For 9 point defects in crystals that contain yttrium, the maximum gap near the Fermi level and maximum atomic spin moment were calculated with SCAN. The calculations were done in VASP 6.6.1. The table shows the results. A relaxation with PBEsol was done first. The calculations here use the resulting structures.

| crystal | crystal structure | defect | max. gap near the Fermi level (eV) | max. spin moment of an atom (μB) |
|---|---|---|---|---|
| YNbO4 | P2/c | Nb vacancy, cell of 23 atoms | 1.749 | 0.800 |
| Y2Si2O7 | C2/m | Si vacancy, cell of 32 atoms | 2.272 | 0.818 |
| LaYH2O4 | Pm | H interstitial, cell of 33 atoms | 2.650 | 0.294 |
| YScNb2O8 | P2 | Y-on-Nb antisite (6-fold site), cell of 24 atoms | 2.716 | 0.300 |
| YAl7N8 | Cmmm | 6.25% C | 3.129 | 0.288 |
| Y2ScAlO6 | P-6m2 | Li interstitial, cell of 31 atoms | 3.271 | 0.190 |
| La4Y2O9 | C2/m | Y vacancy, cell of 29 atoms | 3.273 | 0.538 |
| YNbGe2O8 | I-4 | In-doped, cell of 24 atoms | 3.280 | 0.139 |
| Y2Ge2O7 | C2/m | Ca-doped, cell of 33 atoms | 4.389 | 0.234 |

The maximum atomic spin moment and the maximum gap near the Fermi level seem to move in opposite directions. There may be exceptions to this. One exception can be seen when the Y vacancy in La4Y2O9 is compared with the H interstitial in LaYH2O4. The Y vacancy in La4Y2O9 has the larger maximum atomic spin moment, 0.538 μB against 0.294 μB. But its maximum gap near the Fermi level is larger, 3.273 eV against 2.650 eV.